Calculated mean nearest-neighbour distance, density of states near the Fermi level and work function for sheets that contain titanium

8 sheets that contain titanium were calculated with PBE in VASP. The table gives their mean nearest-neighbour distance, density of states near the Fermi level and work function.

```
crystal      mean nearest-neighbour distance (Å)  DOS within 0.2 eV of the Fermi level (states/eV per atom)  work function (eV)
TiTa4S10                                    2.46                                                        0.7                 5.9
ZrTiWS6                                     2.45                                                        0.6                 5.5
ZrTiVS6                                     2.42                                                        0.5                 5.9
ZrTiV2S8                                    2.40                                                        0.5                 5.8
TiNbWS6                                     2.44                                                        0.5                 6.0
ZrTiTaS6                                    2.47                                                        0.4                 5.4
Ti2WSn2Se10                                 2.58                                                        0.4                 5.4
Ti2Se3S                                     2.49                                                        0.2                 5.4
```

The density of states near the Fermi level and the work function tend to increase together across the table. Compare ZrTiWS6 with ZrTiVS6: density of states near the Fermi level 0.6 states/eV per atom and 0.5 states/eV per atom, work function 5.5 eV and 5.9 eV. Here the higher density of states near the Fermi level comes with the smaller work function. The density of states near the Fermi level is highest for TiTa4S10 at 0.7 states/eV per atom and lowest for Ti2Se3S at 0.2 states/eV per atom.